I used the unnamed code with PBEsol to calculate the maximum gap near the Fermi level, distance to the site's neighbours, substitution energy and change in volume per atom of the 11 arsenic-doped crystals in this table.

| crystal | crystal structure | defect | max. gap near the Fermi level (eV) | mean distance to neighbours (Å) | substitution energy (eV) | change in volume (%) |
|---|---|---|---|---|---|---|
| CaP | P-62m | As-doped, cell of 72 atoms | 0.25 | 2.41 | 0.10 | 0.22 |
| Ba3ZnN2O | P4/mmm | As-doped, cell of 28 atoms | 0.64 | 2.18 | 0.06 | 4.74 |
| CN | Pnnm | As-doped, cell of 32 atoms | 1.37 | 1.82 | 7.12 | 8.24 |
| CsRbIn2Te4 | C2 | As-doped, cell of 32 atoms | 1.14 | 2.64 | 1.65 | −1.79 |
| MgCN2 | R-3m | As-doped, cell of 64 atoms | 2.93 | 1.72 | 4.38 | 3.43 |
| Mg2Pb4Se3S3 | Cm | As-doped, cell of 24 atoms | 0.22 | 2.93 | 1.68 | 0.00 |
| Sb4SeS5 | P2_1/m | As-doped, cell of 40 atoms | 0.80 | 2.70 | 1.39 | −0.43 |
| GaInP2 | Cm | As-doped, cell of 36 atoms | 0.46 | 2.45 | 0.16 | 0.72 |
| ZnGaNO | Pca2_1 | As-doped, cell of 32 atoms | 0.86 | 2.30 | 2.35 | 4.57 |
| LiNbO2 | P6_3/mmc | As-doped, cell of 32 atoms | 1.17 | 2.48 | 6.93 | 10.77 |
| BeCd3S4 | P-43m | As-doped, cell of 32 atoms | 1.16 | 2.23 | 2.52 | 0.80 |

I get the largest maximum gap near the Fermi level for As-doped MgCN2, at 2.93 eV, and the smallest maximum gap near the Fermi level for As-doped Mg2Pb4Se3S3, at 0.22 eV. On the whole, the maximum gap near the Fermi level is larger where the substitution energy is higher. An exception is As-doped Mg2Pb4Se3S3: its substitution energy is higher than that of As-doped Ba3ZnN2O (1.68 eV against 0.06 eV), yet its maximum gap near the Fermi level is smaller (0.22 eV against 0.64 eV).